# Band gaps for crystals of space group P3m1 that contain aluminium

For 9 crystals of space group P3m1 that contain aluminium, the band gaps were calculated in the unnamed code at the PBEsol level and are listed in the table. Unlike the other columns, the mean atomic mass needs no calculation and follows from the formula.

| crystal | band gap (eV) | mean atomic mass (u) |
|---|---|---|
| AlIn7N8 | 0.11 | 59 |
| CaAlSiH | 0.21 | 24 |
| AlGa7N8 | 2.14 | 39 |
| ScAl7N8 | 3.93 | 22 |
| BaAlSiH | 0.66 | 48 |
| BaAlGeH | 0.73 | 59 |
| ScAl15N16 | 4.02 | 21 |
| Ti3Al | 0.00 | 43 |
| Al7GaN8 | 3.77 | 23 |

Sorting by mean atomic mass roughly reverses the order by band gap: a higher mean atomic mass mostly goes with a smaller band gap. Compare BaAlGeH and Ti3Al: the mean atomic mass of BaAlGeH is higher (59 u against 43 u), while its band gap of 0.73 eV is larger than the 0.00 eV of Ti3Al. Among the 5 crystals that contain nitrogen, the band gap averages 2.79 eV. The other crystals average 0.40 eV. The band gap is largest for ScAl15N16 and smallest for Ti3Al, with values of 4.02 eV and 0.00 eV.

Whether all of these crystals can actually be made is not settled by calculations like these. Some exist only on paper.